# Films with (010) faces that contain arsenic compared by mean nearest-neighbour distance and band gap

We calculated the mean nearest-neighbour distance and band gap for 13 films with (010) faces that contain arsenic, using PBE in VASP 6.6.1, and collected the results in the table that follows.

<table>
<tr><th>crystal</th><th>crystal structure</th><th>film</th><th>mean nearest-neighbour distance (Å)</th><th>band gap (eV)</th></tr>
<tr><td>Al4SbAs3(010)</td><td>Cm</td><td>4.1 Å</td><td>2.450</td><td>1.78</td></tr>
<tr><td>Ca4AsPI2(010)</td><td>C2/m</td><td>8.7 Å</td><td>2.903</td><td>1.38</td></tr>
<tr><td>Ga3InAs4(010)</td><td>Cm</td><td>8.3 Å</td><td>2.488</td><td>1.21</td></tr>
<tr><td>ZnAs(010)</td><td>Pbca</td><td>7.3 Å</td><td>2.464</td><td>1.05</td></tr>
<tr><td>GaIn5As6(010)</td><td>Cm</td><td>13.0 Å</td><td>2.601</td><td>0.47</td></tr>
<tr><td>Ga3AsP2(010)</td><td>Imm2</td><td>5.9 Å</td><td>2.388</td><td>0.29</td></tr>
<tr><td>InAs(010)</td><td>rock salt</td><td>10.2 Å</td><td>2.803</td><td>0.00</td></tr>
<tr><td>TiAlAs(010)</td><td>Fdd2</td><td>4.4 Å</td><td>2.573</td><td>0.00</td></tr>
<tr><td>Ru2AsP(010)</td><td>Pmc2_1</td><td>6.5 Å</td><td>2.257</td><td>0.00</td></tr>
<tr><td>Ta2AsP(010)</td><td>Imm2</td><td>6.8 Å</td><td>2.524</td><td>0.00</td></tr>
<tr><td>GaInSbAs(010)</td><td>Pmm2</td><td>19.8 Å</td><td>2.645</td><td>0.00</td></tr>
<tr><td>Nb2AsP(010)</td><td>Cm</td><td>6.8 Å</td><td>2.489</td><td>0.00</td></tr>
<tr><td>Na4VSbAs4(010)</td><td>I222</td><td>10.5 Å</td><td>2.642</td><td>0.00</td></tr>
</table>

If you run down the column, Ca4AsPI2(010) has the largest mean nearest-neighbour distance at 2.903 Å, and Ru2AsP(010) has the smallest at 2.257 Å. Knowing the mean nearest-neighbour distance of a crystal here doesn't tell you much about its band gap, since the two aren't related in any obvious way.